### Table of densities for crystals that contain iodine

In this experiment 14 crystals that contain iodine were calculated with PET-OMat-S+D3(BJ) in UPET 0.3.1, and their densities are set out below. The column of mean atomic mass derives from the formula alone, not from the calculations.

```
crystal	structure	density (g/cm³)	mean atomic mass (u)
Mg2IBr3	P3m1	4.086	69.2
CsSrICl2	P4mm	3.311	83.7
Rb2CaSnIBr5	Pmmm	3.632	85.6
LiAlI4	P-4m2	4.533	90.3
LaIO	P4/nmm	6.080	93.9
PI3	P6_3	4.430	102.9
MgSn2I6	P-31m	4.958	113.7
Cs4ZrHfI7Br5	P1	4.742	116.1
BiSb3I12	R3	5.334	131.1
Ag2HgI4	I-4	6.082	132.0
CsNaPb2I6	P4/mmm	4.359	133.2
BiI3	C2/m	5.766	147.4
PbI2	P3m1	6.097	153.7
BiTeI	P3m1	6.864	154.5
```

On the whole, the mean atomic mass is higher where the density is higher. A departure from this is found for LaIO and CsNaPb2I6. Although the density of LaIO is higher (6.080 g/cm³ versus 4.359 g/cm³), its mean atomic mass is lower (93.9 u versus 133.2 u). CsNaPb2I6 has heavier atoms than LaIO, yet it is less dense. The reason is that each atom occupies more space, 50.735 Å³ as opposed to 25.653 Å³. Averaged over the 3 crystals that contain bismuth, the density is 5.988 g/cm³, against 4.755 g/cm³ for the others.